### Lattice parameter a, density and lattice parameter b of crystals of space group Cccm that contain tellurium

We report the lattice parameter a, density and lattice parameter b of 6 crystals of space group Cccm that contain tellurium, calculated at the PET-OMat-S level with UPET 0.3.1.

| crystal | a (Å) | density (g/cm³) | b (Å) |
|---|---|---|---|
| CaGa2Te4 | 6.775 | 5.07 | 11.54 |
| Ga2PbTe4 | 6.782 | 6.11 | 11.72 |
| Sc2GeTe4 | 8.438 | 5.39 | 11.79 |
| SrGa2Te4 | 6.807 | 5.10 | 11.86 |
| ScGeBiTe4 | 8.576 | 6.21 | 12.17 |
| BaGa2Te4 | 6.836 | 5.06 | 12.28 |

The lattice parameter b and the lattice parameter a broadly rise together: where the lattice parameter b is larger, the lattice parameter a is mostly larger. Compare SrGa2Te4 and Sc2GeTe4: the lattice parameter b is larger for SrGa2Te4 (11.86 Å against 11.79 Å), while the lattice parameter a of SrGa2Te4 is smaller (6.807 Å against 8.438 Å). The lattice parameter a grows steadily as one element is replaced by the next heavier one in its group (CaGa2Te4 6.775 Å, SrGa2Te4 6.807 Å, BaGa2Te4 6.836 Å).